**Results for crystals that contain zinc: band gaps**

We calculated band gaps for 15 crystals that contain zinc with TASK in GPAW, and the results are collected in the table below. Before these calculations, the structures were relaxed with a different method, PBEsol. Unlike the other columns, mean atomic mass follows from the chemical formula alone.

| crystal | mean atomic mass (u) | band gap (eV) |
|---|---|---|
| ZrZnO3 (R3c) | 41 | 5.52 |
| ZnS (wurtzite) | 49 | 4.00 |
| Mg2ZnHgS4 (Cm) | 55 | 2.86 |
| MgZnSe2 (P3m1) | 62 | 3.43 |
| ZnCd3S4 (P-43m) | 66 | 2.81 |
| ZnCdSeS (P3m1) | 72 | 2.77 |
| ZnCd2SeS2 (Imm2) | 72 | 2.62 |
| Zn2Be3CdTe3Se3 (P31m) | 74 | 2.69 |
| Zn4Te2SeS (Amm2) | 78 | 2.26 |
| ZnCd3Se4 (P-43m) | 90 | 2.14 |
| ZnCdTe2 (P-4m2) | 108 | 2.25 |
| ZnCd3Te4 (Cm) | 114 | 2.09 |
| ZnCd3Te4 (P-43m) | 114 | 2.12 |
| ZnHg2Te2S (Imm2) | 126 | 0.50 |
| HgZnTe2 (P3m1) | 130 | 1.01 |

Sorting by band gap mostly sorts by mean atomic mass in reverse: crystals with a larger band gap generally show a lower mean atomic mass. MgZnSe2 and Mg2ZnHgS4 are a case where it does not hold. MgZnSe2 has 3.43 eV for band gap and Mg2ZnHgS4 has 2.86 eV, yet the mean atomic mass of MgZnSe2 is higher, at 62 u against 55 u. Averaged over the 3 crystals that contain mercury, the band gap is 1.46 eV. The others average 2.89 eV.